Table of calculated change in volume per atom and distance to the site's neighbours: point defects in crystals that contain cadmium

The following table gives the change in volume per atom and distance to the site's neighbours of 7 point defects in crystals that contain cadmium, as calculated in Quantum ESPRESSO 7.5 with PBE.

```
crystal     crystal structure                                                               defect  change in volume (%)  mean distance to neighbours (Å)
Cd2HgSeS2                P3m1                                           Cu-doped, cell of 24 atoms                -3.395                             2.36
CaCdO2                 P4/mmm  Ga-doped, +3.6% biaxial strain in the (001) plane, cell of 32 atoms                -0.566                             2.14
CdGeN2                   P3m1                       25% Al, +1% biaxial strain in the (0001) plane                -0.498                             1.82
Cd5HgSe4S2               P3m1                                                                5% In                 0.848                             2.64
Cd3HgSeS3                P3m1                                           Sb-doped, cell of 32 atoms                 2.471                             2.68
ZnCd2TeSeS               Pmm2                                           Sb-doped, cell of 24 atoms                 2.805                             2.72
Zn3CdS4                  P3m1                                                             12.5% Bi                 5.462                             2.75
```

The distance to the site's neighbours and the change in volume per atom mostly move in the same direction. A crystal with a larger distance to the site's neighbours usually also has a larger change in volume per atom. Compare Cu-doped Cd2HgSeS2 and CdGeN2 with 25% Al: the distance to the site's neighbours is larger for Cu-doped Cd2HgSeS2 (2.36 Å as opposed to 1.82 Å), yet the change in volume per atom of Cu-doped Cd2HgSeS2 is smaller, at -3.395 % against -0.498 %.

The distance to the site's neighbours ranges from 1.82 Å for CdGeN2 with 25% Al to 2.75 Å for Zn3CdS4 with 12.5% Bi. Taking the 4 crystals that contain selenium as one group, their mean distance to the site's neighbours is 2.60 Å. The remaining crystals have a mean of 2.24 Å.